**Distance to the site's neighbours and change in volume per atom in point defects in crystals that contain cadmium**

I calculated the distance to the site's neighbours and change in volume per atom of 11 point defects in crystals that contain cadmium with PBEsol in the unnamed code, and the table below lists the results.

| crystal | crystal structure | defect | mean distance to neighbours (Å) | change in volume (%) |
|---|---|---|---|---|
| ZnCd5Hg2Se8 | Cm | S-doped, cell of 32 atoms | 2.54 | −0.81 |
| CdSnAs2 | I-42d | Ag-doped, cell of 32 atoms | 2.55 | −0.72 |
| Sc6InCd | P-6m2 | Zn-doped, cell of 48 atoms | 3.10 | −0.69 |
| Cd6SeS5 | P3m1 | As-doped, cell of 48 atoms | 2.57 | −0.16 |
| CdCu2GeTe4 | I-42m | 3.12% Bi | 2.69 | 0.17 |
| Cd3Ni3S4 | Pm | 12.5% P | 2.10 | 0.35 |
| Cd2Ag3BiO6 | C2/m | H-doped, cell of 36 atoms | 2.25 | 0.38 |
| KCd4P3 | R-3m | 25% Ag, −3% biaxial strain in the (0001) plane | 2.44 | 0.60 |
| Cd2SeS | P-4m2 | As-doped, cell of 32 atoms | 2.57 | 0.61 |
| Zn3Cd2SeS4 | R3m | 25% As | 2.58 | 1.56 |
| ZnCd2Hg3Te3S3 | Cm | Cl-doped, cell of 36 atoms | 2.29 | 2.38 |

Cl-doped ZnCd2Hg3Te3S3 has the largest change in volume per atom in the table, 2.38 %, and S-doped ZnCd5Hg2Se8 the smallest, −0.81 %. There is no clear tendency linking the distance to the site's neighbours to the change in volume per atom among these crystals. Averaged over the 5 crystals that contain sulfur, the change in volume per atom is 0.95 %. For the rest it is −0.18 %.